### Crystals of space group Cm: formation energy and density of states near the Fermi level

The following table holds calculated values. It gives the formation energy and density of states near the Fermi level for 15 crystals of space group Cm. The calculations used PBEsol in GPAW 26.7.0. Unlike the other columns, the mean atomic mass does not come from the calculations. It is read off the formula.

| crystal | mean atomic mass (u) | formation energy (eV/atom) | DOS within 0.2 eV of the Fermi level (states/eV per atom) |
|---|---|---|---|
| WMoN3F3 | 47.35 | -1.0512 | 0.4 |
| K4Sb3Br3 | 76.14 | -0.9506 | 0.4 |
| ZrWN | 96.36 | -0.9061 | 0.3 |
| Al4Rh3 | 59.52 | -0.7405 | 0.4 |
| TaW3C2N2 | 98.06 | -0.5866 | 0.2 |
| TaNb3Sb2As2 | 106.63 | -0.4248 | 0.2 |
| W3Si5Ge | 84.95 | -0.3621 | 0.1 |
| Al5CoPt | 55.56 | -0.3577 | 0.4 |
| Fe2Ni2Pt | 84.83 | -0.0568 | 0.9 |
| Au4Pb2SbP3 | 141.70 | -0.0257 | 0.3 |
| Bi2Sb2P3I3 | 113.51 | 0.0634 | 0.3 |
| InCuSn | 99.03 | 0.0728 | 0.3 |
| SiSn3Pb2 | 133.10 | 0.1876 | 0.1 |
| InCo2Cu | 74.06 | 0.2079 | 1.0 |
| Si3Ge3C2 | 40.77 | 0.3519 | 0.1 |

No crystal in the table has a formation energy above that of Si3Ge3C2, which is 0.3519 eV/atom. None has a formation energy below that of WMoN3F3, which is -1.0512 eV/atom. Sorting these crystals by formation energy gives no clear pattern in the density of states near the Fermi level. Consider the 3 crystals that contain nitrogen. Their formation energy has a mean of -0.8480 eV/atom. The other crystals have a mean formation energy of -0.1696 eV/atom.